Crystals of space group P-6m2: mean nearest-neighbour distance, minimum direct gap and elastic constant C33

Calculated quantities: mean nearest-neighbour distance, minimum direct gap and elastic constant C33. Set: 12 crystals of space group P-6m2. Method: PBE+D3(BJ). Program: unnamed code.

```json
[
  {"crystal": "Al2SeS", "mean nearest-neighbour distance (Å)": 2.382, "minimum direct gap (eV)": 2.329, "C33 (GPa)": 37.37},
  {"crystal": "WMoS4", "mean nearest-neighbour distance (Å)": 2.404, "minimum direct gap (eV)": 1.545, "C33 (GPa)": 63.92},
  {"crystal": "WMoSe4", "mean nearest-neighbour distance (Å)": 2.530, "minimum direct gap (eV)": 1.333, "C33 (GPa)": 66.24},
  {"crystal": "WMoO4", "mean nearest-neighbour distance (Å)": 2.039, "minimum direct gap (eV)": 1.280, "C33 (GPa)": 56.40},
  {"crystal": "GaInS2", "mean nearest-neighbour distance (Å)": 2.442, "minimum direct gap (eV)": 1.029, "C33 (GPa)": 38.30},
  {"crystal": "WMoTe4", "mean nearest-neighbour distance (Å)": 2.720, "minimum direct gap (eV)": 0.979, "C33 (GPa)": 69.05},
  {"crystal": "CrMoS4", "mean nearest-neighbour distance (Å)": 2.342, "minimum direct gap (eV)": 0.726, "C33 (GPa)": 58.51},
  {"crystal": "MoTeSe", "mean nearest-neighbour distance (Å)": 2.624, "minimum direct gap (eV)": 0.670, "C33 (GPa)": 67.52},
  {"crystal": "AlBPN", "mean nearest-neighbour distance (Å)": 1.823, "minimum direct gap (eV)": 0.468, "C33 (GPa)": 33.05},
  {"crystal": "GaTlS2", "mean nearest-neighbour distance (Å)": 2.484, "minimum direct gap (eV)": 0.334, "C33 (GPa)": 39.12},
  {"crystal": "B4PN3", "mean nearest-neighbour distance (Å)": 1.572, "minimum direct gap (eV)": 0.307, "C33 (GPa)": 27.32},
  {"crystal": "GaInTeSe", "mean nearest-neighbour distance (Å)": 2.611, "minimum direct gap (eV)": 0.289, "C33 (GPa)": 36.70}
]
```

In general, where the elastic constant C33 is higher, the mean nearest-neighbour distance is larger too. The tendency does not hold for CrMoS4 compared with GaInTeSe. Although the elastic constant C33 of CrMoS4 is higher (58.51 GPa against 36.70 GPa), its mean nearest-neighbour distance, 2.342 Å, is smaller than the 2.611 Å of GaInTeSe. Going down the group in the series WMoO4 56.40 GPa, WMoS4 63.92 GPa, WMoSe4 66.24 GPa, WMoTe4 69.05 GPa, the elastic constant C33 increases monotonically.